I ran 15 crystals of space group P4/mmm that contain gold through UPET at the PET-OMat-S level. The table gives their elastic constant C12, elastic constant C11 and longitudinal speed of sound. The mean atomic mass follows from the formula alone. The calculations don't give it.

```
crystal   mean atomic mass (u)  C12 (GPa)  C11 (GPa)  longitudinal speed of sound (km/s)
Zn2AuRe                    128      138.6        235                               3.717
K2FeAuH6                    34       20.6        105                               3.933
BaGa4Au3                   126       37.3        100                               3.012
Co2AuSn                    108       78.7        229                               4.287
AlNi6Au                     72      161.7        234                               5.252
InAu                       156       56.3         72                               2.401
InCuAu2                    143       84.0        128                               3.089
In4CuAu                    120       35.0         82                               3.119
In4AuPd                    127       37.0         89                               3.164
InNiAu2                    142      107.3        155                               3.433
InNi2Au                    107       96.2        214                               4.235
Al3AuRu2                    80      130.7        287                               5.518
FeNiAu2                    127      111.3        196                               3.700
La2ZnAu                    135       44.9         82                               3.035
Ti2AuPt                    122      109.0        217                               4.380
```

InAu has the lowest longitudinal speed of sound here, 2.401 km/s. At the other end is Al3AuRu2, with 5.518 km/s. There is a rough trend. A higher longitudinal speed of sound mostly comes with a higher elastic constant C11.

It doesn't hold for every pair. Ti2AuPt has a longitudinal speed of sound of 4.380 km/s and Zn2AuRe one of 3.717 km/s. Still, the elastic constant C11 of Ti2AuPt (217 GPa) is lower than that of Zn2AuRe (235 GPa). Another case is In4CuAu against BaGa4Au3. With 3.119 km/s against 3.012 km/s, In4CuAu has the higher longitudinal speed of sound. Even so, its elastic constant C11 is lower: 82 GPa for In4CuAu and 100 GPa for BaGa4Au3. Group the crystals by whether they contain indium. The 6 that do have a mean longitudinal speed of sound of 3.240 km/s. The others come to 4.093 km/s.